The formation energy, density and mean nearest-neighbour distance of 11 crystals of space group C222 were calculated with PBE, using VASP, and are given in the table. Mean atomic mass is taken from the formula alone.

| crystal | formation energy (eV/atom) | mean atomic mass (u) | density (g/cm³) | mean nearest-neighbour distance (Å) |
|---|---|---|---|---|
| Sn2Se6C | 0.2409 | 80.4 | 3.8 | 2.27 |
| Al8CoCu2Pt | -0.3646 | 49.7 | 5.5 | 2.51 |
| TiTa2Si6 | -0.5183 | 64.3 | 7.4 | 2.57 |
| HfTa2Si6 | -0.4895 | 78.8 | 8.6 | 2.60 |
| HfVGe2O8 | -2.1877 | 41.9 | 5.9 | 1.93 |
| YNb2V4Sn6 | -0.2431 | 91.6 | 7.7 | 2.85 |
| Cd2HgTe3 | -0.3574 | 134.7 | 6.1 | 2.87 |
| AlGa5P6 | -0.4566 | 46.8 | 3.7 | 2.38 |
| Zr2HfTiS8 | -1.3583 | 55.4 | 4.0 | 2.48 |
| NbSi2O6 | -2.5641 | 27.2 | 2.7 | 1.66 |
| TaNb3Si8 | -0.5108 | 57.0 | 6.4 | 2.56 |

- A higher density generally goes with a larger mean nearest-neighbour distance here, though not in every case.
- TiTa2Si6 and Cd2HgTe3 go against this: TiTa2Si6 has the higher density (7.4 g/cm³ against 6.1 g/cm³) but the smaller mean nearest-neighbour distance (2.57 Å against 2.87 Å).
- Density averages 7.5 g/cm³ over the 3 crystals that contain tantalum and 4.9 g/cm³ over the remaining ones.
- The density of HfTa2Si6, 8.6 g/cm³, is the highest in the table. That of NbSi2O6, 2.7 g/cm³, is the lowest.

These results do not tell whether every crystal here can be made, and some exist only on paper.